**Calculated volume per atom and Fermi velocity of crystals that contain manganese**

For 9 crystals that contain manganese we tabulate the volume per atom and Fermi velocity. These are computed results, obtained with r2SCAN using the unnamed plane-wave code.

```
crystal,structure,volume per atom (Å³),mean Fermi velocity (×10⁵ m/s)
MnBe3,Cu3Au type,8.6,4.951
MnCo,CsCl type,11.5,3.605
MnInPd2,Heusler,16.2,8.612
MnFe3,P-6m2,10.0,3.266
MnB2,P6/mmm,7.9,3.454
MnPd3,Cu3Au type,14.9,4.027
MnZn,CsCl type,14.1,6.313
MnAu,CsCl type,16.6,9.293
MnPtSn,half-Heusler,19.9,6.808
```

For the volume per atom, the extremes are MnPtSn (19.9 Å³) and MnB2 (7.9 Å³), the former being the largest and the latter the smallest. There is a tendency, rather than a strict rule, for a larger volume per atom to accompany a higher Fermi velocity. One case running against this is MnCo, whose volume per atom (11.5 Å³) exceeds that of MnBe3 (8.6 Å³) while its Fermi velocity (3.605 ×10⁵ m/s) is lower than that of MnBe3 (4.951 ×10⁵ m/s).